### Results for crystals of space group Pnma: density, bulk modulus and Young's modulus

Listed below are 10 crystals of space group Pnma together with their density, bulk modulus and Young's modulus, as calculated with PBE using VASP.

| crystal | density (g/cm³) | bulk modulus (GPa) | Young's modulus (GPa) |
|---|---|---|---|
| CoMoSi | 8.0 | 242.7 | 296.55 |
| CoReP | 12.8 | 276.9 | 280.22 |
| YCoO3 | 6.2 | 195.8 | 240.78 |
| PtSi | 12.1 | 173.3 | 182.72 |
| Mg3PN | 2.7 | 89.5 | 163.11 |
| MgCuP | 4.4 | 94.1 | 122.98 |
| Li3NO4 | 2.3 | 74.8 | 100.80 |
| LiMgP | 2.2 | 58.5 | 95.52 |
| MgAgP | 5.1 | 77.9 | 48.40 |
| LaSeBr | 5.9 | 36.0 | 44.15 |

The table shows a tendency for the Young's modulus to be higher in crystals whose bulk modulus is higher. The comparison of CoReP with CoMoSi departs from the trend: the bulk modulus is 276.9 GPa for CoReP and 242.7 GPa for CoMoSi, but the Young's modulus is 280.22 GPa and 296.55 GPa, so CoReP has the lower value. Of all entries, CoMoSi shows the highest Young's modulus and LaSeBr the lowest, with values of 296.55 GPa and 44.15 GPa. The 3 crystals that contain cobalt have a mean Young's modulus of 272.52 GPa, while the others average 108.24 GPa.